The table below gives estimated Vickers hardness and mean nearest-neighbour distance for 11 crystals with the zinc-blende structure. All values were obtained from optB88-vdW calculations carried out in CP2K.

| crystal | estimated Vickers hardness (GPa) | mean nearest-neighbour distance (Å) |
|---|---|---|
| GaP | 7.6 | 2.39 |
| GaAs | 5.7 | 2.50 |
| SiGe | 8.4 | 2.43 |
| GaN | 15.2 | 1.98 |
| AlAs | 6.3 | 2.48 |
| AlSb | 4.6 | 2.70 |
| SnC | 13.3 | 2.22 |
| AlP | 7.6 | 2.38 |
| SiC | 29.5 | 1.90 |
| SiSn | 5.7 | 2.64 |
| AlN | 19.1 | 1.90 |

The mean nearest-neighbour distance rises steadily through the series AlN 1.90 Å, AlP 2.38 Å, AlAs 2.48 Å, AlSb 2.70 Å, in which one element moves down its group. A higher estimated Vickers hardness is mostly accompanied by a smaller mean nearest-neighbour distance in this set, though not in every case. SiGe runs against this trend. Its estimated Vickers hardness is higher than that of AlP (8.4 GPa against 7.6 GPa), yet its mean nearest-neighbour distance is larger (2.43 Å against 2.38 Å).